Calculated maximum atomic spin moment, change in volume per atom and maximum gap near the Fermi level for point defects in crystals that contain fluorine

The table below lists the maximum atomic spin moment, change in volume per atom and maximum gap near the Fermi level of 10 point defects in crystals that contain fluorine, calculated with PBEsol in GPAW 26.7.0.

| crystal | crystal structure | defect | max. spin moment of an atom (μB) | change in volume (%) | max. gap near the Fermi level (eV) |
|---|---|---|---|---|---|
| Ba3CdF8 | Pm | K-doped, cell of 24 atoms | 0.166 | -0.30 | 5.0 |
| NaAsF6 | R-3 | Mo-doped, cell of 32 atoms | 0.812 | 6.32 | 4.0 |
| K2AlF5 | P4/mmm | Hg-doped, cell of 32 atoms | 0.307 | 5.45 | 3.9 |
| PbF2 | R-3m | 25% Bi, −3% biaxial strain in the (111) plane | 0.279 | 2.03 | 3.3 |
| CsMgF3 | cubic perovskite | 25% In | 0.317 | 7.49 | 3.2 |
| Mg4H7F | Amm2 | Ag-doped, cell of 24 atoms | 0.256 | 2.78 | 2.4 |
| CaCrF4 | I4/mcm | H-doped, cell of 24 atoms | 3.436 | -0.70 | 1.6 |
| CsBrF4 | Immm | S-doped, cell of 24 atoms | 0.393 | -1.01 | 1.3 |
| MnF2 | P4_2/mnm | Ni-doped, cell of 24 atoms | 4.415 | -2.38 | 1.0 |
| Y2PF3 | Cmmm | C-doped, cell of 24 atoms | 0.218 | -3.82 | 0.8 |

Crystals with a larger maximum gap near the Fermi level mostly had a larger change in volume per atom as well, though not in every case. Comparing K-doped Ba3CdF8 with CsMgF3 with 25% In gave an exception. K-doped Ba3CdF8 had a larger maximum gap near the Fermi level, 5.0 eV against 3.2 eV, and still a change in volume per atom that was smaller, -0.30 % against 7.49 %. The largest change in volume per atom in the table was found for CsMgF3 with 25% In, at 7.49 %. The smallest change in volume per atom was that of C-doped Y2PF3, at -3.82 %.